We calculated the mean nearest-neighbour distance, formation energy and band gap of 9 crystals that contain lanthanum with LAK in VASP, and the table collects the results.

| crystal | mean nearest-neighbour distance (Å) | formation energy (eV/atom) | band gap (eV) |
|---|---|---|---|
| La2H2C (I-4m2) | 2.4231 | -0.301 | 0.000 |
| Ca2LaSiP (P4mm) | 2.8045 | -0.489 | 0.276 |
| LaAl2 (cubic Laves) | 3.0655 | -0.550 | 0.000 |
| Ca2LaGeP (P4mm) | 2.8211 | -0.559 | 0.208 |
| LaN (rock salt) | 2.6759 | -1.540 | 0.521 |
| La2ZnSiO6 (R-3) | 1.9696 | -3.177 | 4.841 |
| NaLaHf2O6 (P4/mmm) | 2.2053 | -3.634 | 4.349 |
| KLaHf2O6 (I-42m) | 2.1937 | -3.669 | 4.700 |
| La2ScAlO6 (P4/mmm) | 2.0915 | -3.674 | 3.502 |

The formation energy and the band gap tend to move in opposite directions: a higher formation energy usually means a smaller band gap. La2ZnSiO6 and La2ScAlO6 go against this tendency: La2ZnSiO6 has the higher formation energy (-3.177 eV/atom against -3.674 eV/atom), yet its band gap, 4.841 eV, is larger than that of La2ScAlO6, 3.502 eV. The 4 crystals that contain oxygen have a mean formation energy of -3.538 eV/atom, the others one of -0.688 eV/atom.